Using the unnamed code with r2SCAN+D3(BJ)-ATM, we computed the refractive index, band gap and density of 8 crystals that contain bromine. The results are listed in the table.

<table>
<tr><th>crystal</th><th>long-wavelength refractive index</th><th>band gap (eV)</th><th>density (g/cm³)</th></tr>
<tr><td>Au2BrCl (I4_1md)</td><td>2.3</td><td>2.06</td><td>7.969</td></tr>
<tr><td>Au2IBr (I4_1md)</td><td>2.3</td><td>2.18</td><td>7.905</td></tr>
<tr><td>LaBr2Cl (Pm)</td><td>2.0</td><td>3.74</td><td>4.699</td></tr>
<tr><td>Cs2SeBr6 (Fm-3m)</td><td>2.0</td><td>2.04</td><td>4.389</td></tr>
<tr><td>KBrO3 (R3m)</td><td>1.7</td><td>4.12</td><td>3.355</td></tr>
<tr><td>NaBr (rock salt)</td><td>1.7</td><td>5.06</td><td>3.324</td></tr>
<tr><td>C5Br4 (P2_1/c)</td><td>1.9</td><td>2.09</td><td>3.250</td></tr>
<tr><td>K2BrClO6 (R3m)</td><td>1.6</td><td>4.78</td><td>2.962</td></tr>
</table>

When the crystals were compared, those with a higher refractive index mostly had a smaller band gap. Au2IBr and Cs2SeBr6 went against this. With 2.3, Au2IBr had a higher refractive index than Cs2SeBr6, which had 2.0. Even so, the band gap of Au2IBr, 2.18 eV, was larger than that of Cs2SeBr6, 2.04 eV. Of all the crystals in the table, NaBr had the largest band gap (5.06 eV), and Cs2SeBr6 had the smallest band gap (2.04 eV).